For 7 crystals that contain gallium, we calculated the formation energies with PBE+D3(BJ), using VASP. The results are given below. Unlike the other columns, the mean atomic mass is derived from the formula rather than calculated.

| crystal | structure | mean atomic mass (u) | formation energy (eV/atom) |
|---|---|---|---|
| Ga8Te2Se3S3 | P3m1 | 72 | -0.512 |
| GaIn2Te2S2 | Pm | 88 | -0.340 |
| GaAuS2 | P4/nmm | 83 | -0.293 |
| Ga4Te3SeS2 | Cm | 80 | -0.255 |
| AlGaTl2Te2Se2 | R3m | 115 | -0.211 |
| GaTlGe2Te2 | R3m | 112 | -0.068 |
| GaBiTe4 | P2/m | 132 | -0.018 |

The highest formation energy in the set belongs to GaBiTe4, at -0.018 eV/atom, while Ga8Te2Se3S3 has the lowest formation energy, at -0.512 eV/atom. Where the mean atomic mass is higher, the formation energy is usually higher too.

GaIn2Te2S2 departs from this trend. Its mean atomic mass is higher than that of Ga4Te3SeS2 (88 u against 80 u), yet its formation energy is lower (-0.340 eV/atom against -0.255 eV/atom). Averaged over the 4 crystals that contain sulfur, the formation energy is -0.350 eV/atom, against -0.099 eV/atom for the other crystals.